Here we collect the volume per atom, band gap and effective electron mass of 12 crystals that contain oxygen. The values come from calculations with PBEsol, run in VASP.

| crystal | structure | volume per atom (Å³) | band gap (eV) | electron mass (mₑ) |
|---|---|---|---|---|
| LiNbO3 | Pna2_1 | 10.5 | 3.1 | 0.79 |
| ZrSiGeSnO8 | I-4m2 | 11.3 | 2.9 | 0.40 |
| Hf2SiSnO8 | Pmmn | 11.1 | 2.7 | 0.40 |
| K3SbO4 | P-43n | 20.4 | 2.7 | 0.49 |
| Ba2SrCaO8 | Immm | 14.6 | 2.5 | 0.65 |
| CaMgTi2O6 | Imm2 | 10.6 | 2.4 | 0.89 |
| InPN2O | Cm | 13.2 | 2.3 | 0.45 |
| KYTiO4 | P4/nmm | 13.2 | 2.2 | 0.77 |
| TaNbP2O8 | Pm | 13.0 | 1.7 | 1.76 |
| ZrSiGe2O6 | Pmm2 | 12.1 | 1.6 | 0.38 |
| In2Ge2O7 | Fd-3m | 10.6 | 1.3 | 0.19 |
| GaBiO3 | cubic perovskite | 11.4 | 1.3 | 0.19 |

K3SbO4 has the largest volume per atom in the table, 20.4 Å³. LiNbO3 has the smallest, 10.5 Å³. In this set, the volume per atom does not follow the effective electron mass in any clear way.